The table lists the formation energy, density and band gap of 16 crystals of space group Cmc2_1 that contain selenium, calculated with PBEsol in VASP 6.6.1.

```
crystal	formation energy (eV/atom)	density (g/cm³)	band gap (eV)
CdHg2Se3	-0.3117	7.216	0.00
YInPb2Se5	-0.8914	6.987	1.26
CdHg2SeS2	-0.3104	6.884	0.00
La2SeSO2	-2.6939	5.962	0.85
Ba2InSbSe5	-1.1946	5.734	0.70
Ba2YInSe5	-1.6545	5.580	1.06
Cd3Se2S	-0.5776	5.395	0.71
Zn3Se2S	-0.7083	5.016	1.56
Ca2YInSe5	-1.5276	4.997	1.32
Cs2Se3	-0.8382	4.641	0.68
Rb2Se3	-0.7971	4.206	0.64
Li2FeSe3	-0.5686	3.982	0.00
Na2Se3	-0.6499	3.970	0.49
Mg2CdSe2S	-1.0413	3.797	2.04
Ti2SeN2	-1.2261	3.698	0.84
K2Se3	-0.7942	3.578	0.63
```

Crystals with a higher formation energy mostly have a smaller band gap. An exception: Zn3Se2S has a higher formation energy than Ba2InSbSe5 (−0.7083 eV/atom against −1.1946 eV/atom), and still its band gap of 1.56 eV is larger than that of Ba2InSbSe5, 0.70 eV. CdHg2SeS2 has the highest formation energy in the table, −0.3104 eV/atom. La2SeSO2 has the lowest formation energy, −2.6939 eV/atom. Split the table: 4 crystals contain cadmium, with a mean formation energy of −0.5602 eV/atom. The others average −1.1287 eV/atom. Across Na2Se3 −0.6499 eV/atom, K2Se3 −0.7942 eV/atom, Rb2Se3 −0.7971 eV/atom, Cs2Se3 −0.8382 eV/atom, where one element moves down its group, the formation energy drops step by step.

Some of these crystals exist only on paper, and calculations like these do not show which can be made.